# Effective electron mass and band gap of crystals of three elements, a worked exercise

For this exercise we take 6 crystals of three elements and tabulate their effective electron mass and band gap. Every value was calculated with PBE, using SIESTA 5.4.2. The crystal structures had been relaxed beforehand with PBEsol.

```
crystal,structure,electron mass (mₑ),band gap (eV)
ZrPtGe,half-Heusler,1.069,1.25
ZrNiGe,half-Heusler,0.675,0.75
ZnBe3O4,Amm2,0.453,3.74
MgGa2O4,spinel,0.286,3.34
SrZrO2,R3m,1.077,0.32
Cs3ZnCl5,I4/mcm,0.420,4.66
```

The band gap is largest for Cs3ZnCl5 (4.66 eV) and smallest for SrZrO2 (0.32 eV). Crystals with a larger band gap tend, on the whole, to have a smaller effective electron mass. Compare ZrPtGe with ZrNiGe. The band gap of ZrPtGe is larger (1.25 eV against 0.75 eV), while its effective electron mass is larger (1.069 mₑ against 0.675 mₑ).